# Crystals of space group P1 compared by effective hole mass, band gap and density

Calculated values of effective hole mass, band gap and density for 10 crystals of space group P1 are collected in the table. The calculations used PBEsol in VASP.

| crystal | hole mass (mₑ) | band gap (eV) | density (g/cm³) |
|---|---|---|---|
| LaScTaNbO8 | 2.0 | 3.495 | 6.625 |
| Zn4Sn4SbP7 | 0.1 | 0.316 | 4.794 |
| Al3GaIn4As4P4 | 0.2 | 0.926 | 4.470 |
| Y2TaNbO8 | 1.8 | 2.713 | 6.838 |
| Si22GeSn | 0.2 | 0.367 | 2.711 |
| Al5SbAs2P2 | 0.4 | 1.144 | 3.384 |
| Cs3P2Br4Cl5 | 1.0 | 1.722 | 3.726 |
| Li2SeC2SN2 | 1.4 | 4.066 | 1.696 |
| Mg4ZnCdO6 | 1.1 | 1.943 | 4.104 |
| KCrSbAsS7 | 1.6 | 0.413 | 3.117 |

- A tendency is clear: where the band gap is larger, the effective hole mass is mostly larger too.
- Cs3P2Br4Cl5 runs against this: its band gap is larger than that of KCrSbAsS7 (1.722 eV against 0.413 eV), yet its effective hole mass, 1.0 mₑ, is smaller than the 1.6 mₑ of KCrSbAsS7.
- The same kind of exception occurs for Li2SeC2SN2 against Y2TaNbO8. With 4.066 eV, Li2SeC2SN2 has the larger band gap of the two (2.713 eV for Y2TaNbO8), while its effective hole mass of 1.4 mₑ is smaller than the 1.8 mₑ of Y2TaNbO8.
- The 3 crystals that contain oxygen have a mean effective hole mass of 1.6 mₑ, the others one of 0.7 mₑ.

Band gaps calculated with PBEsol are usually smaller than measured ones.